Formation energy and band gap of selected crystals of space group P1

For 10 crystals of space group P1 I calculated formation energy and band gap with PBE+D3(BJ). The runs were done in VASP, and the results are in the table.

| crystal | formation energy (eV/atom) | band gap (eV) |
|---|---|---|
| SbAs3P4 | 0.08 | 0.000 |
| Sb4Te3SeS2 | -0.18 | 0.282 |
| Bi6Sb2Te10SeS | -0.22 | 0.237 |
| Nb3WSe4S4 | -0.94 | 0.000 |
| Bi3As5O12 | -1.22 | 2.650 |
| HfTiBr5Cl3 | -1.62 | 1.698 |
| YTaBr7F | -1.72 | 1.621 |
| Zr2Br5Cl3 | -1.74 | 2.799 |
| SiGe2SnO8 | -1.81 | 3.129 |
| ZrHfBr3Cl5 | -1.82 | 3.087 |

Of all entries, SbAs3P4 has the highest formation energy, at 0.08 eV/atom. ZrHfBr3Cl5 has the lowest, at -1.82 eV/atom. In most cases, the crystal with the larger band gap has the lower formation energy. The tendency breaks for Sb4Te3SeS2 and Nb3WSe4S4. Although the band gap of Sb4Te3SeS2 (0.282 eV) is larger than that of Nb3WSe4S4 (0.000 eV), the formation energy of Sb4Te3SeS2 (-0.18 eV/atom) is higher than that of Nb3WSe4S4 (-0.94 eV/atom). With PBE+D3(BJ), band gaps are usually smaller than the measured values.